# Worked example: mean nearest-neighbour distance and surface energy of films that contain silicon

We start from a table of 16 films that contain silicon. For each one it gives the mean nearest-neighbour distance and surface energy, as calculated with SevenNet-0 in SevenNet.

```
crystal        crystal structure    film  mean nearest-neighbour distance (Å)  surface energy (J/m²)
PdPtSi2(010)              Pmc2_1  18.0 Å                                2.426                  1.277
TiCoSiGe(100)             Pmn2_1   5.7 Å                                2.392                  1.155
BeFeCoSi(110)              F-43m   7.5 Å                                2.279                  1.973
NbSi2(11-20)              P6_422   4.0 Å                                2.536                  1.611
CoSi2(111)              fluorite  12.4 Å                                2.296                  0.865
TiVSi4(110)                 F222   8.1 Å                                2.504                  1.942
RuSi(110)              CsCl type  16.5 Å                                2.487                  0.661
SiGePb4(101)              P4/mmm   4.1 Å                                3.074                  0.274
WSiGe(110)                  I4mm  18.4 Å                                2.581                  0.942
VW2Si6(001)                 Fmmm   6.8 Å                                2.525                  1.466
FeSiGe(010)                 Ima2   5.7 Å                                2.334                  1.095
CaMnSi(100)               P4/nmm   3.9 Å                                2.538                  1.018
SiGeN2O(010)                  Cc  11.4 Å                                1.694                  1.760
Ti2Si3Ge(100)                 C2   6.4 Å                                2.581                  1.301
CoNiSi4(101)              P4/mmm  12.3 Å                                2.294                  0.849
SiGeO4(100)                 Cmmm   6.1 Å                                1.755                  0.788
```

Knowing the mean nearest-neighbour distance of a crystal here tells us little about its surface energy. Looking down the surface energy column, the largest value belongs to BeFeCoSi(110) (1.973 J/m²) and the smallest to SiGePb4(101) (0.274 J/m²).